The table that follows gathers 9 crystals that contain molybdenum together with their bulk modulus and mean nearest-neighbour distance. The values are not measured but calculated, with MACE-MPA-0 as implemented in MACE 0.3.16. Note that only the mean atomic mass is not calculated here: it is determined by the formula.

\begin{tabular}{lrrr}
\hline
crystal & mean atomic mass (u) & bulk modulus (GPa) & mean nearest-neighbour distance (Å) \\
\hline
Li2ZrMoO6 (R3) & 30 & 98.60 & 1.97 \\
Ti2RuMo (P4/mmm) & 73 & 169.72 & 2.70 \\
Pd8Mo (I4/mmm) & 105 & 173.10 & 2.73 \\
ZrMoSi4 (F222) & 50 & 179.06 & 2.60 \\
TaMoO4 (P2\_1/c) & 57 & 226.70 & 2.03 \\
TiCo3Rh3Mo (P-4m2) & 79 & 233.21 & 2.62 \\
V3CrMoN5 (P3m1) & 37 & 284.88 & 2.07 \\
Co2Ru4WMo (P-6m2) & 100 & 292.93 & 2.60 \\
NbMoN2 (P-3m1) & 54 & 377.20 & 2.20 \\
\hline
\end{tabular}

The highest bulk modulus in the table belongs to NbMoN2 and the lowest to Li2ZrMoO6. I have looked for a pattern linking bulk modulus and mean atomic mass in these data and found none that is clear.